## Crystals that contain nickel: net spin moments per atom

Below are 18 crystals that contain nickel with their net spin moments per atom, calculated with AM05 using Quantum ESPRESSO 7.5. The structures come from an earlier relaxation with PBEsol. The mean atomic mass comes straight from the formula, not from the calculations.

```
crystal,mean atomic mass (u),net moment per atom (μB)
Mn3Ni2PtSb3 (P3m1),93.62,1.334
FeNi2 (CdI2 type),57.74,1.259
MnCoNi2 (Pmm2),57.81,1.172
FeNi3 (Cu3Au type),57.98,1.160
Fe3Ni7PdPt (Pmmm),73.32,1.153
FeNi4Pd (P-3m1),66.17,0.917
Fe3NiB2 (Fmm2),41.31,0.913
Al2Co2NiPt (P-4m2),70.93,0.618
Ni2Pd (CdI2 type),74.60,0.581
NiPt (P4/mmm),126.89,0.535
NiPd (R-3m),82.56,0.509
CrNiO3 (R3c),31.74,0.298
NiPt3 (Cu3Au type),160.98,0.243
Al2Co2NiCu (P-4m2),49.01,0.206
AlGaNi6 (P4/mmm),56.11,0.150
NiAgO2 (P6_3/mmc),49.64,0.139
La2NiGeO6 (P4/mmm),50.51,0.052
Ni3Ag2 (R-3m),78.36,0.000
```

By net spin moment per atom, Mn3Ni2PtSb3 comes out on top with 1.334 μB and Ni3Ag2 at the bottom with 0.000 μB. The mean atomic mass does not follow the net spin moment per atom in any clear way. Averaged over the 5 crystals that contain iron, the net spin moment per atom is 1.080 μB. For the others it is 0.449 μB.